### Crystals of three elements: mean nearest-neighbour distances

We report calculated mean nearest-neighbour distances for 8 crystals of three elements. Calculations used MACE-MPA-0+D3(BJ) in MACE 0.3.16. Mean atomic mass is determined by the formula and was not computed.

| crystal | mean atomic mass (u) | mean nearest-neighbour distance (Å) |
|---|---|---|
| Li8TiO6 (P6_3cm) | 13.3 | 1.9005 |
| ScAlO3 (I4/mcm) | 24.0 | 1.9083 |
| Be3CdO4 (Amm2) | 25.4 | 1.6649 |
| AlIn7N8 (Cm) | 58.9 | 2.0778 |
| BaCu2O2 (I4_1/amd) | 59.3 | 2.0017 |
| Rb3BiCl6 (Fm-3m) | 67.8 | 3.0022 |
| Cu2GeSe3 (Cc) | 72.8 | 2.3764 |
| In5As3P2 (R3m) | 86.1 | 2.5997 |

The mean nearest-neighbour distance ranges from 1.6649 Å for Be3CdO4 to 3.0022 Å for Rb3BiCl6. Crystals with a larger mean nearest-neighbour distance tend to have a higher mean atomic mass. For Li8TiO6 and Be3CdO4 the trend does not hold: Li8TiO6 has the larger mean nearest-neighbour distance (1.9005 Å, 1.6649 Å for Be3CdO4), and its mean atomic mass of 13.3 u is lower than the 25.4 u of Be3CdO4.